Density of states near the Fermi level and volume per atom of crystals of space group P6_3mc

Below are 11 crystals of space group P6_3mc. The density of states near the Fermi level and volume per atom shown for them are PBEsol results from GPAW.

| crystal | DOS within 0.2 eV of the Fermi level (states/eV per atom) | volume per atom (Å³) |
|---|---|---|
| SiGe2Sn | 0.05 | 24.9 |
| LuCuSn | 0.15 | 19.8 |
| LiCuSb | 0.46 | 17.4 |
| Ge3C | 0.17 | 17.1 |
| Al2CuIr | 0.40 | 14.5 |
| NbC | 0.57 | 12.8 |
| WC | 0.41 | 12.4 |
| TiC | 0.12 | 11.5 |
| RuWCN | 0.64 | 10.2 |
| TiRuCN | 0.46 | 10.1 |
| CrRuCN | 0.68 | 8.9 |

SiGe2Sn has the largest volume per atom here, 24.9 Å³. CrRuCN has the smallest, 8.9 Å³. The volume per atom and the density of states near the Fermi level tend to go opposite ways. A larger volume per atom usually comes with a lower density of states near the Fermi level. There can be exceptions. LiCuSb and TiC break the pattern. The volume per atom of LiCuSb is larger: 17.4 Å³ against 11.5 Å³. But its density of states near the Fermi level is higher: 0.46 states/eV per atom against 0.12 states/eV per atom. Look at the 7 crystals that contain carbon. On average their volume per atom is 11.9 Å³. For the rest it is 19.1 Å³. LiCuSb and Ge3C almost match in volume per atom: 17.4 Å³ against 17.1 Å³. In density of states near the Fermi level they differ clearly: 0.46 states/eV per atom against 0.17 states/eV per atom.